Computed values of density and volume per atom for crystals that contain hydrogen

I used SIESTA 5.4.2 with LDA to calculate the density and volume per atom for 15 crystals that contain hydrogen. The table gives the values I obtained.

```
crystal     structure  density (g/cm³)  volume per atom (Å³)
SrGaGeH          P3m1             5.30                 18.09
BaAlAgH6        F-43m             4.17                 12.31
KHF2           I4/mcm             2.69                 12.06
MgAl2H8         P-3m1             1.10                 11.90
Ag2PtH2          Immm            12.41                 11.05
LiAg3Pt2H4         C2            11.22                 10.73
BaHfH6           C2/m             7.40                  9.03
ZrH2           I4/mmm             5.87                  8.79
Li2PdH4        I4/mmm             3.39                  8.69
Li4RhH4          I4/m             2.96                  8.40
HfH2           I4/mmm            12.06                  8.29
SrHfH6           C2/m             6.88                  8.21
LiH         rock salt             0.86                  7.66
HfTiH4         P4/mmm             8.39                  7.60
CaHfH6           C2/m             6.30                  7.40
```

Of all the crystals in the table, Ag2PtH2 has the highest density (12.41 g/cm³) and LiH the lowest (0.86 g/cm³). I could not find any clear relation between the density and the volume per atom in this table. The density follows from the mean atomic mass and the volume per atom: mass in u divided by volume in Å³, times 1.6605, gives the density in g/cm³. For CaHfH6 6.30 g/cm³, SrHfH6 6.88 g/cm³, BaHfH6 7.40 g/cm³, where only one element changes down a group, I found that the density goes up with each step. I split the table into the 3 crystals that contain silver and the rest. The first group has a mean density of 9.27 g/cm³, the second one of 5.27 g/cm³.